# Substitution energy and density of states near the Fermi level, calculated for point defects in crystals that contain platinum

Using r2SCAN in VASP 6.6.1, the substitution energy and density of states near the Fermi level were calculated for 10 point defects in crystals that contain platinum, and the results are tabulated below.

```
crystal   crystal structure                      defect  substitution energy (eV)  DOS within 0.4 eV of the Fermi level (states/eV per atom)
Pt                      fcc  Ag-doped, cell of 27 atoms                     0.081                                                      1.404
PtMo3                 Pm-3n   V-doped, cell of 32 atoms                    −0.538                                                      0.969
AgPt3            Cu3Au type  Pd-doped, cell of 32 atoms                    −0.091                                                      0.813
Ti2PdPt9             P4/mmm  Cu-doped, cell of 24 atoms                     0.424                                                      0.672
In2Pt          antifluorite  Cd-doped, cell of 24 atoms                     0.377                                                      0.393
Al4CuPt                R-3m  Ge-doped, cell of 24 atoms                     0.686                                                      0.320
PtTe2             CdI2 type  Al-doped, cell of 27 atoms                     0.165                                                      0.304
Pt2Si                I4/mmm  Mn-doped, cell of 24 atoms                     1.277                                                      0.267
PtSb2                  Pa-3  Ga-doped, cell of 48 atoms                     0.747                                                      0.198
CoPtO2                 R-3m  In-doped, cell of 28 atoms                     0.761                                                      0.173
```

Values of substitution energy range from −0.538 eV for V-doped PtMo3 to 1.277 eV for Mn-doped Pt2Si. Where the density of states near the Fermi level is higher, the substitution energy is mostly lower. Cu-doped Ti2PdPt9 and Al-doped PtTe2 run against this: Cu-doped Ti2PdPt9 has the higher density of states near the Fermi level (0.672 states/eV per atom against 0.304 states/eV per atom), yet its substitution energy is higher, 0.424 eV against 0.165 eV. Energies are given for neutral defects, taking the pure elements as the source and sink of atoms.